**How crystals of space group I4/mmm that contain oxygen compare: effective electron mass, band gap, mean nearest-neighbour distance and density**

Here are 13 crystals of space group I4/mmm that contain oxygen with their effective electron mass, band gap, mean nearest-neighbour distance and density. None of these numbers were measured. They come from r2SCAN calculations run in the unnamed code.

```
crystal        electron mass (mₑ)  band gap (eV)  mean nearest-neighbour distance (Å)  density (g/cm³)
Ba3In2O6                     0.36           1.38                                2.253            6.405
In2Pb3O6                     0.49           1.63                                2.188            8.923
Ti2Pb3O7                     0.72           1.82                                2.129            8.628
Ba2SrCaTi4O12                0.62           2.23                                2.115            5.344
In2Pb3O5F2                   0.50           2.29                                2.267            8.518
Na2La2Sn3O10                 0.31           2.56                                2.086            5.853
Sr3Sn2O7                     0.34           2.96                                2.166            5.958
Ba4ZrHf2PbO12                0.56           3.03                                2.258            7.777
SrO2                         0.60           3.48                                1.857            4.755
CaO2                         1.31           3.62                                1.806            3.327
Zr3HfO8                      0.90           3.91                                2.196            7.342
Sr3Hf2O7                     0.52           4.28                                2.187            6.891
Sr4Hf3O10                    0.51           4.30                                2.196            7.055
```

There is a clear trend. A larger mean nearest-neighbour distance tends to come with a higher density. A few crystals may break it. Not every crystal fits. Ba3In2O6 has a larger mean nearest-neighbour distance than Ti2Pb3O7, 2.253 Å against 2.129 Å. Yet its density is lower, 6.405 g/cm³ against 8.628 g/cm³.

Ba4ZrHf2PbO12 and In2Pb3O6 also go against the trend. Ba4ZrHf2PbO12 has the larger mean nearest-neighbour distance, 2.258 Å against 2.188 Å. Yet its density is lower, at 7.777 g/cm³ against 8.923 g/cm³. Split the table in two. The 4 crystals that contain lead average 8.462 g/cm³ in density, the rest 5.881 g/cm³.